# Work function and surface energy of films with (010) faces, calculated values

For 15 films with (010) faces, the work function and surface energy were computed with PBEsol in VASP. The table shows them.

| crystal | crystal structure | film | work function (eV) | surface energy (J/m²) |
|---|---|---|---|---|
| NbMnP(010) | Pnma | 7.1 Å | 4.42 | 2.872 |
| ScAl2In3N6(010) | C2/m | 4.7 Å | 4.88 | 2.433 |
| CrF2(010) | P2_1/c | 11.6 Å | 4.28 | 0.885 |
| TiSiGe(010) | C2/c | 12.5 Å | 4.59 | 1.703 |
| WMo3(010) | Cmmm | 8.9 Å | 4.72 | 3.192 |
| CoNiSi(010) | Pnma | 5.5 Å | 5.01 | 2.632 |
| Ti4CN3(010) | C2/m | 6.0 Å | 3.63 | 3.246 |
| HfMoSi(010) | Pnma | 3.5 Å | 3.99 | 2.650 |
| SiGeSn2(010) | Cm | 8.3 Å | 4.39 | 0.646 |
| Ti2SiGe(010) | C2/m | 3.6 Å | 3.88 | 1.829 |
| LiTaO3(010) | Cmcm | 15.1 Å | 5.39 | 3.137 |
| NiSi(010) | Pmmn | 16.4 Å | 4.92 | 1.914 |
| Al2SbAs(010) | Cm | 13.2 Å | 4.23 | 0.645 |
| TiCo2MoSi2(010) | Pmc2_1 | 6.9 Å | 4.11 | 3.086 |
| Bi2Sb2Te5S(010) | Cm | 6.4 Å | 4.58 | 0.445 |

Across these crystals, the work function says little about the surface energy.